Point defects in crystals that contain cobalt: maximum atomic spin moment, distance to the site's neighbours and change in volume per atom

For 16 point defects in crystals that contain cobalt, the maximum atomic spin moment, distance to the site's neighbours and change in volume per atom were calculated with PBEsol, using VASP, and the results are collected in the following table.

```
crystal,crystal structure,defect,max. spin moment of an atom (μB),mean distance to neighbours (Å),change in volume (%)
MnCoNi3Pt3,P4mm,16.7% Fe,3.4,2.59,-1.78
Fe3CoNi2,P3m1,8.33% Pt,2.7,2.63,1.57
Fe2CoPt,P-6m2,11.1% Al,2.6,2.63,-0.77
CsCoCl3,P6_3/mmc,25% Cu,2.5,2.44,0.33
FeCo,R-3m,"Cu-doped, cell of 32 atoms",2.4,2.48,-0.09
Fe2CoNi2,I4mm,25% Al,2.3,2.51,1.63
Sr2Co2O5,P4/mmm,20% N,1.9,1.75,0.05
CoPt,R-3m,25% Zn,1.7,2.66,1.97
Co2Cu,P2/m,25% Pd,1.7,2.52,3.22
Co3S4,Fd-3m,"Fe-doped, cell of 28 atoms",0.6,2.23,0.10
Al2CoAg,P4/mmm,"12.5% Ge, −2.4% biaxial strain in the (001) plane",0.5,2.40,1.17
CoPtO2,R-3m,25% N,0.4,1.88,-0.72
TiCo2,cubic Laves,"V-doped, cell of 24 atoms",0.3,2.71,-0.70
Ga4FeCo3,P4/mmm,25% Al,0.3,2.47,-0.33
CoSi,CsCl type,25% Pt,0.3,2.47,10.70
LiCoAs,P4/nmm,12.5% Ga,0.2,2.65,0.30
```

Within this set, the largest maximum atomic spin moment belongs to MnCoNi3Pt3 with 16.7% Fe (3.4 μB), while the smallest maximum atomic spin moment is found for LiCoAs with 12.5% Ga (0.2 μB). Within this set of crystals, the maximum atomic spin moment does not appear to depend on the change in volume per atom in any systematic way. A mean maximum atomic spin moment of 2.8 μB is found for the 3 crystals that contain nickel, as against 1.2 μB for the rest of the table.